We calculated the shear modulus and Poisson's ratio of 6 crystals that contain chlorine with SevenNet-l3i5+D3(BJ), using SevenNet 0.13.0, and collected the results in the table below. The mean atomic mass in the table was obtained directly from the formula and not from the calculations.

| crystal | mean atomic mass (u) | shear modulus (GPa) | Poisson's ratio |
|---|---|---|---|
| Se3Cl2 (P2_1/c) | 61.56 | 6.28 | 0.3080 |
| InBiPCl (R3m) | 97.56 | 9.39 | 0.3840 |
| Hg3Bi2S2Cl8 (C2/m) | 91.16 | 9.71 | 0.3604 |
| Cd3Bi2S2Cl8 (C2/m) | 73.53 | 10.44 | 0.3515 |
| Na5Cl4F (I4/mmm) | 27.57 | 12.38 | 0.2969 |
| Zn3Bi2S2Cl8 (C2/m) | 64.12 | 13.07 | 0.3368 |

Among these crystals, the Poisson's ratio was highest for InBiPCl, with 0.3840, and lowest for Na5Cl4F, with 0.2969. Without exception, the crystals followed the same order in mean atomic mass as in Poisson's ratio. In the series Zn3Bi2S2Cl8 0.3368, Cd3Bi2S2Cl8 0.3515, Hg3Bi2S2Cl8 0.3604, where only one element changed down its group, the Poisson's ratio grew with each step.